# The maximum shift of a host atom and outward shift of the neighbours of point defects in crystals that contain carbon

In the table, 7 point defects in crystals that contain carbon appear with their maximum shift of a host atom and outward shift of the neighbours. Each value was calculated with MEAM in LAMMPS.

```
crystal  crystal structure                                            defect  max. shift of a host atom (Å)  mean outward shift of neighbours (Å)
Si5C3                P-43m                       C vacancy, cell of 31 atoms                          0.493                                  0.01
Nb4C3                 R-3m        Nb vacancy (3-fold site), cell of 27 atoms                          0.082                                 -0.04
Si5C                  Imm2  C-on-Si antisite (next to 2 C), cell of 30 atoms                          0.440                                 -0.42
SiC                 P6_3mc         C vacancy (site 1 of 2), cell of 31 atoms                          0.206                                 -0.16
Si13C3                  Pm       Si vacancy (site 4 of 13), cell of 31 atoms                          0.086                                  0.01
Si3C                 P-4m2                       C vacancy, cell of 31 atoms                          0.360                                 -0.18
NbC              rock salt                       C vacancy, cell of 53 atoms                          0.037                                 -0.02
```

Knowing the outward shift of the neighbours of a crystal in this set did not tell us much about its maximum shift of a host atom.